# Calculated band gaps of crystals that contain arsenic

The calculations used HSEsol as implemented in VASP. They were carried out for 10 crystals that contain arsenic. The table gives the resulting band gaps. Structures were not relaxed in this step. They had been relaxed beforehand with PBEsol. The column of mean atomic mass was not calculated. It is derived from each formula.

\begin{tabular}{lrr}
\hline
crystal & mean atomic mass (u) & band gap (eV) \\
\hline
Nb4AsP3 (Cc) & 67.43 & 0.00 \\
Ga2SbAs (P-4m2) & 84.03 & 0.59 \\
Ag5AsS4 (Cmc2\_1) & 74.25 & 1.66 \\
Al3AsPN (P3m1) & 33.47 & 0.00 \\
AlInAs2 (P-4m2) & 72.91 & 1.45 \\
OsAs2 (Pnnm) & 113.36 & 1.30 \\
GaInSbAs (R3m) & 95.31 & 0.46 \\
Al3As2PO12 (C2) & 25.21 & 5.99 \\
Ga4As3P (Amm2) & 66.83 & 1.62 \\
In6SbAs5 (P31m) & 98.77 & 0.27 \\
\hline
\end{tabular}

No clear tendency links the mean atomic mass to the band gap here. Split the table into the 3 crystals that contain aluminium and the others. The mean band gap is 2.48 eV in the first group. It is 0.84 eV in the second.